Calculated maximum gap near the Fermi level, maximum atomic spin moment and defect formation energy of point defects in crystals that contain selenium

The maximum gap near the Fermi level, maximum atomic spin moment and defect formation energy given here for 6 point defects in crystals that contain selenium were obtained by calculation, with PBE+D3(BJ) as the method and VASP 6.6.1 as the code.

```
crystal     crystal structure                                                                                         defect  max. gap near the Fermi level (eV)  max. spin moment of an atom (μB)  defect formation energy (eV)
Sb2SeSI2               Pmn2_1                                                               H interstitial, cell of 25 atoms                                1.11                             0.252                         1.157
GaSe                      R3m                                              Ga-on-Se antisite (site 2 of 2), cell of 28 atoms                                0.53                             0.148                         1.926
Ga3InSe2S2               P3m1                                                             S-on-In antisite, cell of 32 atoms                                0.58                             0.332                         2.229
Al2Se2BrCl               Pmm2  Al vacancy (next to 2 Cl and 4 Se), −1.2% biaxial strain in the (001) plane, cell of 23 atoms                                1.63                             0.249                         3.489
Al2SeS                  P-6m2                                                             Al-on-S antisite, cell of 72 atoms                                0.55                             0.050                         4.663
Mo4Se7S                    Pm                                              Se-on-Mo antisite (site 1 of 4), cell of 24 atoms                                0.45                             0.015                         5.276
```

Of the crystals in the table, the S-on-In antisite in Ga3InSe2S2 has the largest maximum atomic spin moment, at 0.332 μB, and the Se-on-Mo antisite in Mo4Se7S the smallest maximum atomic spin moment, at 0.015 μB. As a broad tendency, the crystals with a larger maximum gap near the Fermi level are also the ones with a larger maximum atomic spin moment, though not in every case. The comparison between the Al vacancy in Al2Se2BrCl and the S-on-In antisite in Ga3InSe2S2 departs from this pattern, since the Al vacancy in Al2Se2BrCl has the larger maximum gap near the Fermi level, 1.63 eV against 0.58 eV, while its maximum atomic spin moment is smaller, 0.249 μB against 0.332 μB.

The workflow considers neutral defects only, with energies for atoms taken from or given to the pure elements.